For 6 point defects in crystals that contain manganese I calculated the defect formation energy, outward shift of the neighbours and maximum shift of a host atom with MACE-MPA-0, using MACE. The results are in the table.

```
crystal   crystal structure                                                       defect  defect formation energy (eV)  mean outward shift of neighbours (Å)  max. shift of a host atom (Å)
MnCoNi6              P4/mmm  Mn-on-Ni antisite (next to 4 Mn and 8 Ni), cell of 32 atoms                         0.488                                   0.0                          0.067
MnZnNi6              P4/mmm                          Ni-on-Mn antisite, cell of 32 atoms                         0.671                                   0.0                          0.032
NbMn2Al             Heusler                                 Mn vacancy, cell of 31 atoms                         1.315                                  −0.1                          0.080
MnZn              CsCl type                                 Zn vacancy, cell of 31 atoms                         1.619                                  −0.1                          0.077
MnAl2Mo3               P4mm   Mo vacancy (next to 5 Al, 1 Mn and 8 Mo), cell of 23 atoms                         1.761                                   0.0                          0.082
NaMnCl3                 R-3                                 Na vacancy, cell of 29 atoms                         2.744                                   0.1                          0.202
```

There was a general tendency for a higher defect formation energy to go with a larger maximum shift of a host atom. This did not hold for the Ni-on-Mn antisite in MnZnNi6 compared with the Mn-on-Ni antisite in MnCoNi6. With a higher defect formation energy of 0.671 eV against 0.488 eV, the Ni-on-Mn antisite in MnZnNi6 still had a smaller maximum shift of a host atom, 0.032 Å against 0.067 Å. In terms of maximum shift of a host atom, the Na vacancy in NaMnCl3 was at the top with 0.202 Å and the Ni-on-Mn antisite in MnZnNi6 at the bottom with 0.032 Å.

The energies refer to neutral defects, with the pure elements as the source and sink of atoms.